Table of volume per atom and formation energy for crystals that contain indium

For 15 crystals that contain indium I computed volume per atom and formation energy at the r2SCAN level in GPAW. The table gives the values.

```
crystal           structure  volume per atom (Å³)  formation energy (eV/atom)
InAgSe2                P3m1                  28.4                       -0.44
Ga4InN5                 I-4                  12.4                       -0.48
InCu2BS4                I-4                  17.5                       -0.54
AlInO3     cubic perovskite                   9.9                       -2.05
Al2InAs2P              Imm2                  23.8                       -0.56
Y3InPN3              P4/mmm                  16.5                       -1.16
AlInTlAs3                Cm                  27.0                       -0.32
In3Sn                I4/mmm                  26.4                        0.06
Ti2InN             P6_3/mmc                  14.3                       -1.21
In3P2N                   Pm                  21.8                       -0.18
Ti2InAgO6             I-42m                  11.1                       -2.32
Ga2InAu2           P6_3/mmc                  20.2                       -0.28
In2CdS4              spinel                  23.2                       -0.84
InAs                   Pa-3                  26.0                       -0.28
Ti3InC                Pm-3m                  15.2                       -0.67
```

The highest formation energy in the table belongs to In3Sn (0.06 eV/atom), the lowest to Ti2InAgO6 (-2.32 eV/atom). As a rule, the volume per atom is larger where the formation energy is higher, though not in every case. An exception is Ga4InN5: its formation energy (-0.48 eV/atom) is higher than that of In2CdS4 (-0.84 eV/atom), yet its volume per atom (12.4 Å³) is smaller than that of In2CdS4 (23.2 Å³). The 3 crystals that contain titanium have a mean formation energy of -1.40 eV/atom. The others have a mean of -0.59 eV/atom.